## Computed minimum direct gap and mean nearest-neighbour distance for crystals that contain tin

The following table contains calculated minimum direct gap and mean nearest-neighbour distance for 9 crystals that contain tin. The calculations were done with LDA in CP2K. The mean atomic mass follows from the formula alone and is not a result of the calculations.

```
crystal            minimum direct gap (eV)  mean atomic mass (u)  mean nearest-neighbour distance (Å)
ZnSn3O4 (Amm2)                         2.0                  60.7                                 2.08
Si4SnC7 (P-6)                          0.2                  26.3                                 1.68
SiSnC3 (R3m)                           0.8                  36.6                                 1.84
Na2CaSnO4 (C2/m)                       2.1                  33.6                                 2.17
CdSnO2 (P4/nmm)                        1.1                  65.8                                 2.21
Mg2Sn3O8 (C2/m)                        2.5                  41.0                                 2.02
Ge2SnTe2Se (P3m1)                      0.4                  99.7                                 2.83
Si5GeSn2 (Cmm2)                        0.2                  56.3                                 2.42
TiSn3O6 (P4/mmm)                       1.2                  50.0                                 2.10
```

Looking at the mean nearest-neighbour distances and mean atomic masses together, a larger mean nearest-neighbour distance is mostly accompanied by a higher mean atomic mass. The tendency does not hold for Na2CaSnO4 and ZnSn3O4. The mean nearest-neighbour distance of Na2CaSnO4 is larger (2.17 Å, against 2.08 Å for ZnSn3O4). Its mean atomic mass is lower (33.6 u, against 60.7 u). For Na2CaSnO4 and CdSnO2 I obtain nearly equal mean nearest-neighbour distances (2.17 Å and 2.21 Å) but distinctly different mean atomic masses, namely 33.6 u and 65.8 u.